### Films with (11-20) faces that contain copper: net spin moment per atom, density of states near the Fermi level and work function

For 8 films with (11-20) faces that contain copper, net spin moment per atom, density of states near the Fermi level and work function were calculated with PBEsol using Quantum ESPRESSO 7.5. The results are listed below.

```
crystal,crystal structure,film,net moment per atom (μB),DOS within 0.2 eV of the Fermi level (states/eV per atom),work function (eV)
CoNiCu4(11-20),R-3m,3.8 Å,0.294,1.37,4.74
CoCu(11-20),–,"7 Å, Co at the surface",0.839,1.14,4.54
Co2NiCu3(11-20),–,"7 Å, Ni at the surface",0.629,1.02,4.53
CoCu2(11-20),CdI2 type,5.0 Å,0.583,0.79,4.53
CoNiCu(11-20),P3m1,3.7 Å,0.861,1.29,4.51
Co3CuAg2(11-20),–,"8 Å, Cu at the surface",0.872,1.01,4.50
Co2Cu(11-20),CdI2 type,3.7 Å,1.240,0.90,4.47
FeCu(11-20),R-3m,7.4 Å,1.327,0.85,4.27
```

The table shows a tendency for work function to be smaller where net spin moment per atom is larger. An exception: CoCu(11-20) has a net spin moment per atom of 0.839 μB against 0.583 μB for CoCu2(11-20), so the larger value, but a work function of 4.54 eV against 4.53 eV, which is larger. Of all entries, CoNiCu4(11-20) shows the largest work function and FeCu(11-20) the smallest: 4.74 eV against 4.27 eV.